The table contains 12 point defects in crystals that contain silver together with their outward shift of the neighbours, maximum shift of a host atom and defect formation energy, which were calculated with MACE-MPA-0+D3(BJ) in MACE 0.3.16.

| crystal | crystal structure | defect | mean outward shift of neighbours (Å) | max. shift of a host atom (Å) | defect formation energy (eV) |
|---|---|---|---|---|---|
| Ga2CuAgSe4 | I-4 | Ga vacancy (site 2 of 2), cell of 31 atoms | −0.23 | 0.256 | 2.5 |
| CdAg2GeTe4 | I-4 | Ag vacancy (site 1 of 2), cell of 31 atoms | −0.31 | 0.354 | 0.2 |
| LiTa2AgO6 | R3 | Ta vacancy (site 2 of 2), cell of 39 atoms | 0.15 | 1.149 | 13.3 |
| CuAg3I4 | P-43m | Cu vacancy, cell of 31 atoms | −0.10 | 0.097 | −0.2 |
| AgCNO | Cmcm | N vacancy, cell of 31 atoms | −0.63 | 1.429 | −1.6 |
| In2CuAgSe4 | I-4 | Ag vacancy, cell of 31 atoms | −0.25 | 0.254 | 0.2 |
| Na3AgS2 | Ibam | S-on-Ag antisite, cell of 24 atoms | 0.17 | 0.309 | 0.5 |
| AgCl | rock salt | Ag vacancy, cell of 31 atoms | 0.07 | 0.067 | 0.2 |
| AgSbBr4 | P2/m | Ag vacancy, cell of 23 atoms | 0.03 | 0.102 | 0.3 |
| Al2CuAgSe4 | I-4 | Al vacancy (site 1 of 2), cell of 31 atoms | −0.22 | 0.406 | 3.1 |
| CsAgO | I4/mmm | Cs-on-Ag antisite, cell of 36 atoms | 0.46 | 0.456 | −0.3 |
| AgGaS2 | I-42d | Ga vacancy, cell of 31 atoms | −0.20 | 0.371 | 4.2 |

Across the table, the defect formation energy did not follow the outward shift of the neighbours in any clear way. The highest defect formation energy in the table was found for the Ta vacancy in LiTa2AgO6, at 13.3 eV, while the lowest defect formation energy was that of the N vacancy in AgCNO, at −1.6 eV. The defects were neutral, and their energies were taken for atoms exchanged with the pure elements.